## Maximum shift of a host atom and defect formation energy of point defects in crystals that contain scandium

This table contains calculated values of the maximum shift of a host atom and defect formation energy for 11 point defects in crystals that contain scandium. The calculations were made with MACE-MPA-0 in MACE.

| crystal | crystal structure | defect | max. shift of a host atom (Å) | defect formation energy (eV) |
|---|---|---|---|---|
| ScAsO4 | I4_1/amd | As vacancy, cell of 35 atoms | 1.49 | 7.5 |
| ScAl3O6 | R3 | O vacancy (site 1 of 2), cell of 39 atoms | 0.15 | 7.3 |
| ScAlIn2O6 | R3 | In vacancy (site 1 of 2), cell of 39 atoms | 0.30 | 6.9 |
| Sc3InO | Pm-3m | O vacancy, cell of 34 atoms | 0.01 | 6.8 |
| ScZnInO4 | R3m | Zn-on-Sc antisite, cell of 28 atoms | 0.06 | 5.3 |
| YScN2 | Pmmn | N vacancy (next to 4 Sc and 2 Y), cell of 31 atoms | 0.16 | 3.0 |
| Sc2InN3 | P-3m1 | N interstitial, +3% biaxial strain in the (0001) plane, cell of 25 atoms | 0.64 | 2.7 |
| ScInN2 | P-6m2 | N interstitial, cell of 33 atoms | 0.20 | 2.2 |
| Sc2Al3InN6 | Amm2 | N vacancy (site 2 of 6), cell of 23 atoms | 0.62 | 1.4 |
| Y2Sc2InN5 | R3m | Sc-on-Y antisite (site 1 of 2), cell of 30 atoms | 0.08 | -0.4 |
| ScAlInN3 | P3m1 | Al-on-In antisite, cell of 24 atoms | 0.15 | -2.5 |

The As vacancy in ScAsO4 has the largest maximum shift of a host atom of the table, 1.49 Å, and the O vacancy in Sc3InO the smallest, 0.01 Å. For these crystals, the maximum shift of a host atom shows no clear dependence on the defect formation energy. The defects are neutral, and their energies refer to atoms exchanged with the pure elements.